### Calculated volume per atom, lattice parameter c and lattice parameter b of crystals of space group F222 that contain germanium

For 6 crystals of space group F222 that contain germanium, volume per atom, lattice parameter c and lattice parameter b were computed with VASP 6.6.1 at the LDA level and are collected below. No calculation enters the mean atomic mass, which is fixed by the formula.

```
crystal     mean atomic mass (u)  volume per atom (Å³)  c (Å)  b (Å)
ZrNiSi2Ge2                  58.6                 15.11   9.03   8.07
HfNiSi2Ge2                  73.1                 14.90   9.00   8.04
TiTaSi2Ge2                  71.7                 14.57   8.67   8.34
TaNiSi2Ge2                  73.5                 14.26   9.18   8.03
TiVSi2Ge2                   50.0                 13.68   8.47   8.17
VNiSi2Ge2                   51.8                 13.20   8.98   7.86
```

- In general, lattice parameter c and mean atomic mass rise together in this set.
- Compared with HfNiSi2Ge2, ZrNiSi2Ge2 has a larger lattice parameter c (9.03 Å versus 9.00 Å) and yet a lower mean atomic mass (58.6 u versus 73.1 u).
- With a lattice parameter c of 9.00 Å, HfNiSi2Ge2 is close to VNiSi2Ge2 (8.98 Å). Their mean atomic masses, however, are 73.1 u and 51.8 u.
- With 9.18 Å, the lattice parameter c of TaNiSi2Ge2 is the largest in the set. At the other end, TiVSi2Ge2 has 8.47 Å.